Calculated band gap and ionisation energy of films with (010) faces

For 13 films with (010) faces we calculated the band gap and ionisation energy with PBE+D3, using SIESTA. The results are collected in the table below. The crystal structures used in these calculations had previously been relaxed with PBE.

| crystal | crystal structure | film | band gap (eV) | ionisation energy (eV) |
|---|---|---|---|---|
| Ca2PbO4(010) | Pbam | 5.0 Å | 1.7 | 4.760 |
| Cs2BrCl(010) | C2/m | 12.8 Å | 4.0 | 4.943 |
| Mg4CdO5(010) | Immm | 4.4 Å | 2.2 | 4.997 |
| AlGaInAs3(010) | Cm | 8.3 Å | 1.3 | 5.030 |
| Au2S3(010) | Fdd2 | 7.2 Å | 0.4 | 5.263 |
| Al2AsP(010) | Cm | 9.9 Å | 0.9 | 5.340 |
| Cd3TeSeS(010) | Imm2 | 8.8 Å | 1.3 | 5.429 |
| AlGa3S6(010) | Cm | 3.7 Å | 1.4 | 5.456 |
| GaAlP2(010) | Pmc2_1 | 6.7 Å | 1.6 | 5.477 |
| Zn2Cd3TeSe4(010) | Cm | 6.5 Å | 1.8 | 5.492 |
| GaAlN2(010) | Cm | 7.9 Å | 2.1 | 5.621 |
| ZnCdHgS3(010) | Cm | 6.1 Å | 1.8 | 5.665 |
| AlInO3(010) | Cc | 12.3 Å | 2.0 | 6.453 |

Of the crystals considered, AlInO3(010) has the highest ionisation energy, at 6.453 eV, whereas Ca2PbO4(010), at 4.760 eV, has the lowest. No clear relationship between the band gap and the ionisation energy is apparent in this table.